# Lattice parameter a, elastic constant C13, elastic constant C33 and elastic constant C12 in a set of crystals of space group I-42m that contain oxygen

We calculated the lattice parameter a, elastic constant C13, elastic constant C33 and elastic constant C12 of 6 crystals of space group I-42m that contain oxygen with r2SCAN+rVV10, using the unnamed code. The table shows the results.

| crystal | a (Å) | C13 (GPa) | C33 (GPa) | C12 (GPa) |
|---|---|---|---|---|
| ZnBe3O4 | 4.01 | 158.29 | 277.08 | 153.5 |
| Be3CoO4 | 4.02 | 160.44 | 270.34 | 156.3 |
| MgBe3O4 | 4.03 | 155.90 | 250.24 | 141.3 |
| Be3CdO4 | 4.22 | 150.30 | 212.90 | 142.1 |
| Be3HgO4 | 4.25 | 144.14 | 226.68 | 148.4 |
| CaBe3O4 | 4.43 | 144.61 | 143.54 | 127.2 |

The lattice parameter a of CaBe3O4, 4.43 Å, is the largest value in the table, and that of ZnBe3O4, 4.01 Å, is the smallest. The lattice parameter a and the elastic constant C33 tend to move in opposite directions: a larger lattice parameter a usually goes with a lower elastic constant C33. The tendency does not hold for Be3HgO4 and Be3CdO4. Although the lattice parameter a of Be3HgO4 is larger (4.25 Å against 4.22 Å), its elastic constant C33 is higher (226.68 GPa against 212.90 GPa).